**Crystals of space group P-3m1 and their calculated c-axis Drude plasma energy, density, Young's modulus and basal-plane product of resistivity and mean free path**

The following table summarizes the c-axis Drude plasma energy, density, Young's modulus and basal-plane product of resistivity and mean free path calculated for 7 crystals of space group P-3m1, where every calculation used PBEsol in VASP 6.6.1.

| crystal | c-axis Drude plasma energy (eV) | density (g/cm³) | Young's modulus (GPa) | basal-plane product of resistivity and mean free path (×10⁻¹⁶ Ω m²) |
|---|---|---|---|---|
| Hf2CO | 4.5 | 13.48 | 337.78 | 28.5 |
| MgZn2Au3 | 7.2 | 12.92 | 86.94 | 9.2 |
| HfNb2C3 | 5.1 | 9.74 | 514.73 | 11.2 |
| Zn2Cu3Pd | 6.9 | 9.39 | 91.70 | 7.2 |
| Al3Co2Ir | 4.1 | 8.96 | 284.63 | 15.8 |
| Al3Fe2Ni | 3.7 | 6.07 | 307.15 | 12.2 |
| Al3FeNi2 | 4.4 | 6.06 | 156.20 | 10.1 |

The Young's modulus is highest for HfNb2C3 (514.73 GPa) and lowest for MgZn2Au3 (86.94 GPa). Across the table, the basal-plane product of resistivity and mean free path generally follows the Young's modulus: where the Young's modulus is higher, the basal-plane product of resistivity and mean free path is usually larger too. This trend does not hold for every pair, however. Of HfNb2C3 and Al3Co2Ir, HfNb2C3 has the higher Young's modulus (514.73 GPa against 284.63 GPa), yet its basal-plane product of resistivity and mean free path (11.2 ×10⁻¹⁶ Ω m²) is smaller than that of Al3Co2Ir (15.8 ×10⁻¹⁶ Ω m²).